Calculations with PBE in VASP gave the density, formation energy and volume per atom shown here. The set covers 20 crystals that contain gold.

| crystal | structure | density (g/cm³) | formation energy (eV/atom) | volume per atom (Å³) |
|---|---|---|---|---|
| Au5PdSn2 | Pmm2 | 14.52 | -0.137 | 19.00 |
| Cu2AgAu2PdSn2 | Pm | 11.52 | -0.116 | 17.52 |
| Lu6CdAu | Pm-3 | 10.91 | -0.127 | 25.85 |
| AlNiCuAu | F-43m | 10.46 | -0.232 | 13.74 |
| KAu2 | P6_3/mmc | 10.14 | -0.303 | 23.64 |
| In2Ag8AuSb | Amm2 | 10.01 | -0.006 | 19.52 |
| CuAuSn2 | Pmma | 9.53 | -0.086 | 21.70 |
| VAu2CS | P-6m2 | 9.52 | 0.637 | 17.06 |
| Ga3Au3Sb2 | Pmm2 | 9.19 | -0.058 | 23.56 |
| ScAuTe2 | P4/mmm | 8.90 | -0.442 | 23.19 |
| LiAuO | I4/mmm | 8.80 | -1.014 | 13.84 |
| GaAuTe2 | C2/m | 8.68 | -0.122 | 24.97 |
| GaAuSe2 | C2/m | 8.47 | -0.173 | 20.82 |
| Al5Au4Sn3 | P-42m | 8.34 | -0.280 | 21.22 |
| Mn2In8CuAu | P422 | 8.33 | 0.023 | 21.40 |
| Sc2AgAu | Heusler | 8.21 | -0.561 | 19.96 |
| Au2SiP2 | Cmcm | 8.06 | 0.121 | 19.95 |
| Ga6AgAu | R-3m | 7.70 | -0.013 | 19.50 |
| Al5Cu3Au2 | C2/m | 7.68 | -0.257 | 15.56 |
| Rb3K3Au2O2 | P-4m2 | 4.04 | -0.719 | 32.83 |

Top of the range in density: Au5PdSn2, 14.52 g/cm³. Bottom: Rb3K3Au2O2, 4.04 g/cm³. No clear trend links the density to the formation energy here. The 4 crystals that contain tin have a mean density of 10.98 g/cm³. The rest average 8.69 g/cm³.

Some of these crystals exist only on paper. Whether all of them can be made is not shown by calculations like these.